# Calculated density and band gap for crystals of space group P6_3/mmc that contain tungsten

This table covers 8 crystals of space group P6_3/mmc that contain tungsten. Their density and band gap come from r2SCAN+rVV10 calculations run in the unnamed code. No calculation enters the mean atomic mass, which the formula alone fixes.

```
crystal   density (g/cm³)  band gap (eV)  mean atomic mass (u)
Rb3W2Cl9            4.264            1.3                 67.37
WB2                12.506            0.0                 68.49
WO2                10.544            1.2                 71.95
WS2                 7.575            1.1                 82.65
Ni3W2Si            13.310            0.0                 95.31
WSe2                9.154            1.1                113.93
Ru3W               14.505            0.0                121.76
WTe2                9.458            1.0                146.35
```

In most pairs, the crystal with the larger band gap has the lower density. Compare WO2 with WS2: the band gap is 1.2 eV against 1.1 eV, while the density is 10.544 g/cm³ against 7.575 g/cm³, so WO2 has the higher density despite the larger band gap.